## Calculated band gap and mean nearest-neighbour distance of films that contain mercury

Below are 20 films that contain mercury with their band gap and mean nearest-neighbour distance. The values come from calculations with PBEsol, run in VASP.

| crystal | crystal structure | film | band gap (eV) | mean nearest-neighbour distance (Å) |
|---|---|---|---|---|
| Be3HgSe2S2(11-20) | R3m | 3.6 Å | 2.644 | 2.12 |
| Cd2HgF6(100) | Immm | 5.8 Å | 1.984 | 2.30 |
| ZnHgSeS(11-20) | P3m1 | 6.0 Å | 1.599 | 2.38 |
| Mg3Hg2SeS4(11-20) | R3m | 6.2 Å | 1.718 | 2.44 |
| CdHgS2(100) | Pca2_1 | 10.8 Å | 0.949 | 2.47 |
| Cd2HgS3(11-20) | P3m1 | 8.3 Å | 1.285 | 2.47 |
| HgS(110) | zinc blende | 8.3 Å | 0.705 | 2.48 |
| Hg2SeS(11-20) | P3m1 | 8.5 Å | 0.857 | 2.52 |
| CdHgSeS(11-20) | P3m1 | 8.5 Å | 1.216 | 2.52 |
| Hg5Se2S3(110) | – | 10 Å, Se at the surface | 0.408 | 2.53 |
| ZnHg2Te2S(010) | Imm2 | 4.4 Å | 1.006 | 2.53 |
| HgSe(11-20) | wurtzite | 10.9 Å | 0.510 | 2.62 |
| ZnCdHgTe3(11-20) | P3m1 | 6.7 Å | 1.272 | 2.68 |
| Mg4HgTe5(100) | I-4 | 20.4 Å | 1.393 | 2.76 |
| HgPt3(111) | Cu3Au type | 9.2 Å | 0.000 | 2.77 |
| CdHg2Te3(010) | Imm2 | 6.9 Å | 1.016 | 2.77 |
| Ti6HgSn3Pb2(110) | – | 7 Å, Pb at the surface | 0.000 | 2.84 |
| Mg2Hg(100) | Pnma | 12.2 Å | 0.000 | 2.88 |
| Ca2ZnHg(110) | – | 10 Å, Zn at the surface | 0.000 | 3.08 |
| HgSn3(0001) | P6_3/mmc | 8.2 Å | 0.000 | 3.18 |

Crystals with a larger mean nearest-neighbour distance mostly have a smaller band gap. Compare Mg4HgTe5(100) and HgS(110). The mean nearest-neighbour distance is larger for Mg4HgTe5(100) (2.76 Å) than for HgS(110) (2.48 Å). The band gap is larger for Mg4HgTe5(100) (1.393 eV) than for HgS(110) (0.705 eV). For mean nearest-neighbour distance, Mg4HgTe5(100) and HgPt3(111) are close, at 2.76 Å and 2.77 Å. For band gap they are far apart, at 1.393 eV and 0.000 eV.